# Calculated basal-plane lattice thermal conductivity at 300 K and maximum zone-centre phonon frequency without LO shift for crystals of space group P3m1

I ran 15 crystals of space group P3m1 through the unnamed code at the r2SCAN level. The table gives their basal-plane lattice thermal conductivity at 300 K and maximum zone-centre phonon frequency without LO shift. The calculations say nothing about whether each crystal can be made. Some of them exist only on paper.

| crystal | basal-plane lattice thermal conductivity at 300 K (W/(m K)) | max. phonon at Γ, no LO shift (cm⁻¹) |
|---|---|---|
| Cd2HgTe3 | 2 | 149 |
| ZnCd5Te6 | 4 | 182 |
| Cd3HgSe4 | 2 | 192 |
| ZnCd2Se3 | 5 | 219 |
| Cd3Te2S | 4 | 262 |
| Mg2ZnCdTe4 | 6 | 280 |
| Cd2HgS3 | 3 | 290 |
| Zn6Te3Se2S | 8 | 312 |
| ZnCd5S6 | 8 | 326 |
| AlGaBiP | 20 | 361 |
| AlGaSbAs | 25 | 364 |
| Al3GaIn2As6 | 26 | 377 |
| AlIn3P4 | 41 | 431 |
| Al6SbAs3P2 | 45 | 449 |
| Ga4B2Sb3As3 | 4 | 591 |

The highest maximum zone-centre phonon frequency without LO shift in the table belongs to Ga4B2Sb3As3 (591 cm⁻¹). The lowest belongs to Cd2HgTe3 (149 cm⁻¹). Crystals with a higher maximum zone-centre phonon frequency without LO shift mostly have a higher basal-plane lattice thermal conductivity at 300 K as well. It's a tendency, not a rule. AlGaBiP and Ga4B2Sb3As3 are a counterexample. With 591 cm⁻¹ against 361 cm⁻¹, Ga4B2Sb3As3 has the higher maximum zone-centre phonon frequency without LO shift. But its basal-plane lattice thermal conductivity at 300 K is lower: 4 W/(m K), against 20 W/(m K) for AlGaBiP. Cd2HgS3 does not follow the tendency either, compared with ZnCd2Se3. Its maximum zone-centre phonon frequency without LO shift is higher, at 290 cm⁻¹ against 219 cm⁻¹. Its basal-plane lattice thermal conductivity at 300 K is lower, though, at 3 W/(m K) against 5 W/(m K). The mean maximum zone-centre phonon frequency without LO shift is 468 cm⁻¹ for the 3 crystals that contain antimony. For all others it is 282 cm⁻¹.